### Calculated values of lattice parameter a, band gap and elastic constant C11 for crystals of space group P4/nmm

The table lists the lattice parameter a, band gap and elastic constant C11 of 6 crystals of space group P4/nmm, which we calculate with PBEsol in CP2K.

| crystal | a (Å) | band gap (eV) | C11 (GPa) |
|---|---|---|---|
| LaClO | 4.10 | 4.31 | 145.42 |
| CsLiSe | 4.67 | 2.33 | 39.02 |
| LaTeF | 4.28 | 0.39 | 113.50 |
| NbSiAs | 3.50 | 0.00 | 294.82 |
| NbSiBi | 3.74 | 0.00 | 220.83 |
| ZrAg | 3.45 | 0.00 | 163.40 |

We see elastic constant C11 and lattice parameter a move in opposite directions in most rows: a crystal with a higher elastic constant C11 usually has a smaller lattice parameter a. NbSiAs and ZrAg go against this tendency. The elastic constant C11 of NbSiAs is higher (294.82 GPa against 163.40 GPa), yet its lattice parameter a is larger (3.50 Å against 3.45 Å). Of all entries, NbSiAs shows the highest elastic constant C11 (294.82 GPa) and CsLiSe the lowest elastic constant C11 (39.02 GPa).